**A survey of crystals that contain oxygen by calculated band gap and effective electron mass**

For 13 crystals that contain oxygen, the band gap and effective electron mass listed here were calculated with AM05, using VASP. The structures used here had been relaxed beforehand with PBEsol. Only the mean atomic mass was not calculated, since it follows directly from the formula.

```
crystal           structure  band gap (eV)  mean atomic mass (u)  electron mass (mₑ)
CsKAg2O2               Immm           1.59                 69.96                0.49
TaSbO5                 I4mm           1.84                 54.67                0.92
YInO3                   R32           2.70                 50.34                0.33
SnO2                 P6_422           2.06                 50.24                0.36
AlInCu2O4              C2/m           0.97                 41.61                0.52
AlInO3                  R3c           2.46                 37.96                0.29
LaYAl2O6                R32           4.57                 37.78                1.30
TiSiSn2O8              P3m1           3.07                 36.78                0.73
GeO2                 P6_422           3.05                 34.88                0.39
YAlO3      cubic perovskite           2.82                 32.78                0.45
TeH2O3                   P1           3.47                 29.60                0.87
SiO2                 P6_422           5.61                 20.03                0.53
CaH12I2O6              P321           3.48                 19.14                0.38
```

Across the table, the band gap is largest for SiO2 (5.61 eV) and smallest for AlInCu2O4 (0.97 eV). A larger band gap is, for the most part, accompanied by a lower mean atomic mass.

An exception appears with LaYAl2O6 and YAlO3. Although LaYAl2O6 has the larger band gap (4.57 eV against 2.82 eV), its mean atomic mass of 37.78 u is higher than the 32.78 u of YAlO3. Another counterexample involves TaSbO5 and AlInCu2O4. The band gap of TaSbO5 is larger, at 1.84 eV against 0.97 eV for AlInCu2O4, whereas its mean atomic mass, 54.67 u, is higher than that of AlInCu2O4, 41.61 u. Going down the group in the series SiO2 5.61 eV, GeO2 3.05 eV, SnO2 2.06 eV, the band gap decreases throughout. Whether every one of these crystals can be made is not something these calculations reveal, and some exist only on paper.